# Computed density of states near the Fermi level, surface energy, work function and band gap of films that contain arsenic

The density of states near the Fermi level, surface energy, work function and band gap shown here were obtained from PBEsol calculations in GPAW for 13 films that contain arsenic.

```
crystal,crystal structure,film,DOS within 0.2 eV of the Fermi level (states/eV per atom),surface energy (J/m²),work function (eV),band gap (eV)
RuAs(001),Pnma,9.5 Å,0.67,1.674,4.923,0.000
Co2AsP(010),Pmn2_1,5.2 Å,1.00,2.000,4.889,0.000
MnAs(100),Pnma,5.4 Å,0.67,2.081,4.704,0.000
Nb2AsP(100),Imm2,6.7 Å,0.66,2.646,4.647,0.000
NbAs2(110),I4/mmm,4.8 Å,0.70,1.067,4.582,0.000
MnPtAs(110),half-Heusler,4.2 Å,0.69,1.269,4.505,0.000
LaCo2As2(101),I4/mmm,11.2 Å,0.63,1.212,4.496,0.000
CdSn2As2(11-20),R-3m,4.0 Å,0.45,0.548,4.471,0.000
In2SbAs(010),Cm,8.5 Å,0.44,0.445,4.373,0.000
BaCu2As2(101),I4/mmm,7.9 Å,0.46,0.663,4.360,0.000
LiSn2As2(11-20),R-3m,8.0 Å,0.31,0.632,4.101,0.000
BaRh2AsP(100),I4mm,7.9 Å,0.35,1.011,3.850,0.000
Li3As(111),Cu3Au type,11.4 Å,0.43,0.525,3.826,0.000
```

- Crystals with a higher surface energy tended to have a larger work function as well.
- Nb2AsP(100) and RuAs(001) went against this. With 2.646 J/m², Nb2AsP(100) had a higher surface energy than RuAs(001), which had 1.674 J/m². Even so, the work function of Nb2AsP(100), 4.647 eV, was smaller than that of RuAs(001), 4.923 eV.
- Splitting the table into the 3 crystals that contain phosphorus and the rest gave a mean surface energy of 1.886 J/m² for the first group and 1.012 J/m² for the second.